## Band gap and electron affinity of films that contain cadmium

The table below lists the band gap and electron affinity of 6 films that contain cadmium, all calculated with PBE in SIESTA. The structures entering these calculations come from an earlier relaxation with LDA.

| crystal | crystal structure | film | band gap (eV) | electron affinity (eV) |
|---|---|---|---|---|
| CdSnO3(0001) | R-3 | 9.9 Å | 1.9 | 4.4 |
| ZnCdSe2(11-20) | P3m1 | 4.1 Å | 2.8 | 3.2 |
| MgCdTe2(11-20) | P3m1 | 6.8 Å | 2.5 | 3.0 |
| ScInCdO4(11-20) | R3m | 8.5 Å | 1.7 | 3.5 |
| Zn2CdHg2Te5(010) | Cm | 8.8 Å | 1.6 | 3.4 |
| CdO(10-10) | wurtzite | 12.4 Å | 0.3 | 5.2 |

The band gap ranges from 0.3 eV for CdO(10-10) up to 2.8 eV for ZnCdSe2(11-20). As a rule, though not without exceptions, the crystals whose band gap is larger are those whose electron affinity is smaller. Contrary to this tendency, CdSnO3(0001) has a larger band gap than Zn2CdHg2Te5(010) (1.9 eV against 1.6 eV), while its electron affinity is larger (4.4 eV against 3.4 eV). The 3 crystals that contain oxygen have a mean band gap of 1.3 eV, while the others average 2.3 eV.